The table lists volume per atom and density for 8 crystals of two elements, calculated with PBE in VASP 6.6.1. Unlike the other columns, the mean atomic mass comes from the formula alone.

```
crystal    structure  volume per atom (Å³)  mean atomic mass (u)  density (g/cm³)
Cs3V      Cu3Au type                 66.18                112.42             2.82
Ni2Pt      CdI2 type                 12.80                104.16            13.51
In3F      Cu3Au type                 23.47                 90.86             6.43
Ti3Se       P6_3/mmc                 15.99                 55.64             5.78
B2Te     cubic Laves                 13.68                 49.74             6.04
AlFe        I4_1/amd                 12.66                 41.41             5.43
CuO             R-3m                  9.56                 39.77             6.91
BeH2            C2/c                  6.28                  3.68             0.97
```

The mean atomic mass and the volume per atom largely follow each other: a higher mean atomic mass usually comes with a larger volume per atom. The trend does not hold for Ni2Pt and Ti3Se. With 104.16 u against 55.64 u, the mean atomic mass of Ni2Pt is higher, while its volume per atom, 12.80 Å³ against 15.99 Å³, is smaller. The volume per atom ranges from 6.28 Å³ for BeH2 to 66.18 Å³ for Cs3V.